# Summary of transverse speed of sound and bulk modulus across crystals that contain indium

The table below gives the transverse speed of sound and bulk modulus of 13 crystals that contain indium, all calculated with PET-OMAD-S in UPET.

```
crystal              transverse speed of sound (km/s)  bulk modulus (GPa)
Al2InN3 (I-4m2)                                  4.14                 173
Al3In2As2P3 (R3m)                                2.90                  69
InBiS2 (P2_1/m)                                  1.59                  43
AlGaIn8As4P6 (P1)                                2.45                  62
Sc3Ga2InN6 (C2/c)                                4.31                 205
GaInS3 (R3c)                                     2.35                  79
In3CuSb2Se2 (P-4m2)                              1.77                  49
Ga2In2Sb3As (R3m)                                1.98                  46
Y2ScInN4 (P4mm)                                  4.18                 169
InBSb2 (P-4m2)                                   2.11                  62
K2NaInF6 (Fm-3m)                                 2.49                  41
AlIn2SbAs2 (I-4m2)                               2.12                  51
Al2InP3 (P3m1)                                   3.33                  76
```

Of all the crystals here, Sc3Ga2InN6 has the highest bulk modulus (205 GPa) and K2NaInF6 the lowest (41 GPa). The table suggests that the bulk modulus tends to be higher in crystals whose transverse speed of sound is higher, at least as a rule. K2NaInF6 has a higher transverse speed of sound than InBSb2 (2.49 km/s against 2.11 km/s), but its bulk modulus, 41 GPa, is lower than that of InBSb2, 62 GPa. Averaged over the 3 crystals that contain nitrogen, the bulk modulus is 182 GPa. For the others it is 58 GPa.